Films that contain ruthenium compared by density of states near the Fermi level, work function and surface energy

The table below gathers 13 films that contain ruthenium and gives their density of states near the Fermi level, work function and surface energy, all calculated with LDA in GPAW 26.7.0.

| crystal | crystal structure | film | DOS within 0.2 eV of the Fermi level (states/eV per atom) | work function (eV) | surface energy (J/m²) |
|---|---|---|---|---|---|
| VRuO4(010) | Cmmm | 13.1 Å | 0.641 | 6.45 | 0.969 |
| RhRu2(001) | C2/c | 8.5 Å | 1.215 | 5.43 | 2.988 |
| Co4Ru3(100) | C2/m | 8.2 Å | 1.654 | 5.17 | 3.252 |
| FeCoRuSi(110) | F-43m | 4.0 Å | 0.865 | 5.06 | 2.465 |
| CoIrRu(11-20) | P3m1 | 5.3 Å | 1.438 | 5.04 | 3.312 |
| NbAlRu2(110) | Heusler | 4.3 Å | 0.826 | 4.86 | 2.752 |
| TaRuO4(100) | Cmmm | 9.6 Å | 0.765 | 4.85 | 1.643 |
| TiRu(110) | CsCl type | 10.7 Å | 0.677 | 4.76 | 2.973 |
| AlRu(001) | P2_13 | 7.1 Å | 0.898 | 4.75 | 2.524 |
| Al2CoRu(100) | P2_1 | 9.3 Å | 1.252 | 4.68 | 3.111 |
| Al2Ru(110) | antifluorite | 10.2 Å | 0.451 | 4.65 | 1.705 |
| Al4CuRu(11-20) | R-3m | 8.1 Å | 0.471 | 4.63 | 1.591 |
| ScRuGe(10-10) | P-62m | 11.9 Å | 0.590 | 4.16 | 2.326 |

Broadly speaking, a higher density of states near the Fermi level goes hand in hand with a higher surface energy in this table. The comparison between VRuO4(010) and Al2Ru(110) breaks the pattern. The density of states near the Fermi level is 0.641 states/eV per atom for VRuO4(010) and 0.451 states/eV per atom for Al2Ru(110), but the surface energy of VRuO4(010), 0.969 J/m², is lower than the 1.705 J/m² found for Al2Ru(110). The same kind of departure appears for FeCoRuSi(110) and TiRu(110). Here FeCoRuSi(110) is the crystal with the higher density of states near the Fermi level, at 0.865 states/eV per atom rather than 0.677 states/eV per atom, but its surface energy, 2.465 J/m², is lower than the 2.973 J/m² of TiRu(110). VRuO4(010) has the lowest surface energy in the table (0.969 J/m²), and CoIrRu(11-20) the highest (3.312 J/m²).